**Table of substitution energy and maximum gap near the Fermi level: chlorine-doped crystals that contain selenium**

I ran PBE+D3(BJ) calculations in GPAW for 8 chlorine-doped crystals that contain selenium and collected their substitution energy and maximum gap near the Fermi level in the table below.

| crystal | crystal structure | defect | substitution energy (eV) | max. gap near the Fermi level (eV) |
|---|---|---|---|---|
| W2Mo2Se3S5 | P3m1 | Cl-doped, cell of 36 atoms | 1.6 | 0.539 |
| SnSeS | P3m1 | Cl-doped, cell of 27 atoms | -0.4 | 0.735 |
| MoTeSe | P6_3mc | Cl-doped, +1% biaxial strain in the (0001) plane, cell of 24 atoms | 0.6 | 0.420 |
| PtSn3Se2S6 | Cm | Cl-doped, cell of 24 atoms | -0.3 | 0.798 |
| ZrHfSeS3 | Pm | Cl-doped, cell of 24 atoms | -0.3 | 0.735 |
| WSe2 | P6_3/mmc | Cl-doped, +4.5% biaxial strain in the (0001) plane, cell of 24 atoms | 1.0 | 0.398 |
| Al4Se3S | P3m1 | Cl-doped, cell of 32 atoms | 0.9 | 0.538 |
| WMoSe4 | P-6m2 | Cl-doped, −1.6% biaxial strain in the (0001) plane, cell of 24 atoms | 0.7 | 0.589 |

Cl-doped PtSn3Se2S6 has the largest maximum gap near the Fermi level in the table, 0.798 eV, and Cl-doped WSe2 has the smallest maximum gap near the Fermi level, 0.398 eV. As a rule in this table, a higher substitution energy goes together with a smaller maximum gap near the Fermi level. One pair that does not fit is Cl-doped W2Mo2Se3S5 (substitution energy 1.6 eV, maximum gap near the Fermi level 0.539 eV) and Cl-doped MoTeSe (substitution energy 0.6 eV, maximum gap near the Fermi level 0.420 eV). The substitution energy of Cl-doped W2Mo2Se3S5 is higher, and still its maximum gap near the Fermi level is larger. Among the entries, 5 crystals contain sulfur. Their mean maximum gap near the Fermi level is 0.669 eV, while the others average 0.469 eV. Neutral defects only. The pure elements are the reservoir for the atoms exchanged.